For 13 films with (001) faces, the mean nearest-neighbour distance and work function were calculated with PBEsol using VASP. The results are given in the table below.

| crystal | crystal structure | film | mean nearest-neighbour distance (Å) | work function (eV) |
|---|---|---|---|---|
| MnFeCoO3(001) | – | 13 Å, Mn at the surface | 2.0759 | 3.4 |
| CoSbS(001) | Pbca | 5.8 Å | 2.2533 | 4.7 |
| HfNi(001) | Cmcm | 10.0 Å | 2.5491 | 4.1 |
| ZrPtSi(001) | Pnma | 3.8 Å | 2.4711 | 3.6 |
| GaIn3Bi4(001) | I-42m | 4.9 Å | 2.9765 | 4.6 |
| LaS(001) | rock salt | 11.6 Å | 2.8342 | 2.2 |
| PtSnS(001) | P2_13 | 12.2 Å | 2.4405 | 4.5 |
| MnFe2(001) | Fmmm | 5.9 Å | 2.3703 | 5.0 |
| NiGe(001) | – | 9 Å, Ge at the surface | 2.3332 | 4.6 |
| CoO(001) | rock salt | 8.3 Å | 2.0265 | 4.5 |
| Hf3S4(001) | C2/m | 11.2 Å | 2.5148 | 3.7 |
| Co3Se4(001) | C2/m | 5.3 Å | 2.1833 | 5.0 |
| Sc3Ti2N5(001) | – | 11 Å, Ti at the surface | 2.0843 | 3.1 |

No clear relation between the work function and the mean nearest-neighbour distance was found in this table.